On the density, c-axis product of resistivity and mean free path, Fermi velocity and minimum optical phonon frequency of crystals that contain molybdenum

This section records the density, c-axis product of resistivity and mean free path, Fermi velocity and minimum optical phonon frequency calculated for 13 crystals that contain molybdenum. All values came from PBEsol calculations carried out in VASP.

```json
[
  {"crystal": "VMoSiC", "structure": "P3m1", "density (g/cm³)": 6.6, "c-axis product of resistivity and mean free path (×10⁻¹⁶ Ω m²)": 13.333, "mean Fermi velocity (×10⁵ m/s)": 2.49, "min. optical phonon at Γ (cm⁻¹)": 209.73},
  {"crystal": "NbRu2Mo", "structure": "P4mm", "density (g/cm³)": 10.7, "c-axis product of resistivity and mean free path (×10⁻¹⁶ Ω m²)": 19.396, "mean Fermi velocity (×10⁵ m/s)": 2.85, "min. optical phonon at Γ (cm⁻¹)": 112.76},
  {"crystal": "Ti2NiMo", "structure": "P4/mmm", "density (g/cm³)": 7.3, "c-axis product of resistivity and mean free path (×10⁻¹⁶ Ω m²)": 13.850, "mean Fermi velocity (×10⁵ m/s)": 2.94, "min. optical phonon at Γ (cm⁻¹)": 114.11},
  {"crystal": "WMoGe", "structure": "P3m1", "density (g/cm³)": 12.6, "c-axis product of resistivity and mean free path (×10⁻¹⁶ Ω m²)": 18.889, "mean Fermi velocity (×10⁵ m/s)": 3.01, "min. optical phonon at Γ (cm⁻¹)": 53.72},
  {"crystal": "InMo3", "structure": "P4/mmm", "density (g/cm³)": 10.0, "c-axis product of resistivity and mean free path (×10⁻¹⁶ Ω m²)": 19.909, "mean Fermi velocity (×10⁵ m/s)": 3.31, "min. optical phonon at Γ (cm⁻¹)": 121.74},
  {"crystal": "WMoN", "structure": "R3m", "density (g/cm³)": 13.7, "c-axis product of resistivity and mean free path (×10⁻¹⁶ Ω m²)": 12.861, "mean Fermi velocity (×10⁵ m/s)": 4.06, "min. optical phonon at Γ (cm⁻¹)": 121.16},
  {"crystal": "Al2Mo", "structure": "P4/mmm", "density (g/cm³)": 4.4, "c-axis product of resistivity and mean free path (×10⁻¹⁶ Ω m²)": 16.591, "mean Fermi velocity (×10⁵ m/s)": 4.29, "min. optical phonon at Γ (cm⁻¹)": 156.52},
  {"crystal": "TiTaMo2", "structure": "P4/mmm", "density (g/cm³)": 11.0, "c-axis product of resistivity and mean free path (×10⁻¹⁶ Ω m²)": 4.974, "mean Fermi velocity (×10⁵ m/s)": 4.60, "min. optical phonon at Γ (cm⁻¹)": 121.28},
  {"crystal": "VMoC", "structure": "P3m1", "density (g/cm³)": 7.7, "c-axis product of resistivity and mean free path (×10⁻¹⁶ Ω m²)": 8.087, "mean Fermi velocity (×10⁵ m/s)": 4.70, "min. optical phonon at Γ (cm⁻¹)": 230.11},
  {"crystal": "CuMo", "structure": "P4/mmm", "density (g/cm³)": 9.9, "c-axis product of resistivity and mean free path (×10⁻¹⁶ Ω m²)": 12.300, "mean Fermi velocity (×10⁵ m/s)": 5.67, "min. optical phonon at Γ (cm⁻¹)": 166.27},
  {"crystal": "WMoB", "structure": "P3m1", "density (g/cm³)": 12.7, "c-axis product of resistivity and mean free path (×10⁻¹⁶ Ω m²)": 7.588, "mean Fermi velocity (×10⁵ m/s)": 5.77, "min. optical phonon at Γ (cm⁻¹)": 177.39},
  {"crystal": "Mo2AsP", "structure": "P-6m2", "density (g/cm³)": 8.3, "c-axis product of resistivity and mean free path (×10⁻¹⁶ Ω m²)": 8.951, "mean Fermi velocity (×10⁵ m/s)": 5.77, "min. optical phonon at Γ (cm⁻¹)": 193.47},
  {"crystal": "W2Mo", "structure": "CdI2 type", "density (g/cm³)": 16.4, "c-axis product of resistivity and mean free path (×10⁻¹⁶ Ω m²)": 7.399, "mean Fermi velocity (×10⁵ m/s)": 7.93, "min. optical phonon at Γ (cm⁻¹)": 159.55}
]
```

Of the crystals in the table, InMo3 had the largest c-axis product of resistivity and mean free path, at 19.909 ×10⁻¹⁶ Ω m², and TiTaMo2 the smallest, at 4.974 ×10⁻¹⁶ Ω m². A smaller c-axis product of resistivity and mean free path was usually found in the crystals whose Fermi velocity was higher. One exception was InMo3, whose Fermi velocity of 3.31 ×10⁵ m/s was higher than the 2.49 ×10⁵ m/s of VMoSiC, while its c-axis product of resistivity and mean free path, 19.909 ×10⁻¹⁶ Ω m², was larger than that of VMoSiC, 13.333 ×10⁻¹⁶ Ω m².